Elastic constant C13 and elastic constant C11 were calculated for 9 crystals that contain magnesium with MACE-MPA-0 in MACE and are collected below.

```
crystal      structure  C13 (GPa)  C11 (GPa)
CaMgSO             R3m       49.7       53.8
Mg4SiPb            R3m       25.5       58.8
Mg5PbSe6          P3m1       28.9       63.0
Mg3Zn2CdSe6       P31m       29.4       74.8
MgZnS2             R3m       39.1      102.4
MgZn2GeO4         P3m1       57.3      139.3
Mg4Si3SnN8        P3m1       75.4      199.7
MgZnO2             R3m       73.9      205.4
MgTiCo6C2       P4/mmm      112.5      359.6
```

In most rows a higher elastic constant C11 goes with a higher elastic constant C13. Counterexample: elastic constant C11 of Mg5PbSe6 is higher than that of CaMgSO (63.0 GPa, 53.8 GPa), yet the elastic constant C13 of Mg5PbSe6 is lower (28.9 GPa, 49.7 GPa). The results do not establish that all these crystals can be prepared. Several may exist only on paper.